Crystals that contain silicon: calculated band gap, volume per atom and elastic constant C12

This table collects calculated band gap, volume per atom and elastic constant C12 for 11 crystals that contain silicon, obtained with LDA in SIESTA 5.4.2. With LDA, calculated band gaps are usually too small compared with measurement. The volumes given by LDA are usually slightly too small. It follows that the densities are slightly too high.

| crystal | structure | band gap (eV) | volume per atom (Å³) | C12 (GPa) |
|---|---|---|---|---|
| SnSiO4 | F-43m | 2.78 | 22.39 | 102.2 |
| HfPtSi | half-Heusler | 1.39 | 17.99 | 148.7 |
| Si3As4 | P-43m | 0.35 | 21.28 | 44.4 |
| Si7Sn | I-42m | 0.35 | 21.43 | 57.0 |
| MoSiC2 | P-4m2 | 0.00 | 11.55 | 117.4 |
| SiSn | P-3m1 | 0.00 | 26.35 | 48.1 |
| LiCo2Si | Heusler | 0.00 | 9.60 | 129.4 |
| TaSiC2 | R3m | 0.00 | 11.96 | 128.2 |
| NbNiSi | half-Heusler | 0.00 | 14.50 | 155.8 |
| HfTaSi2 | P4/mmm | 0.00 | 17.08 | 185.7 |
| SiSn | P3m1 | 0.00 | 26.53 | 41.2 |

A higher elastic constant C12 mostly goes with a smaller volume per atom in this table. Compared with MoSiC2, HfPtSi goes against the tendency. Its elastic constant C12 is higher (148.7 GPa against 117.4 GPa), but its volume per atom is larger (17.99 Å³ against 11.55 Å³).

Another exception concerns HfTaSi2 and LiCo2Si. The elastic constant C12 of HfTaSi2 is higher (185.7 GPa against 129.4 GPa), but its volume per atom is larger (17.08 Å³ against 9.60 Å³ for LiCo2Si). For the 4 crystals that contain tin, the mean elastic constant C12 is 62.1 GPa, against 129.9 GPa for the rest.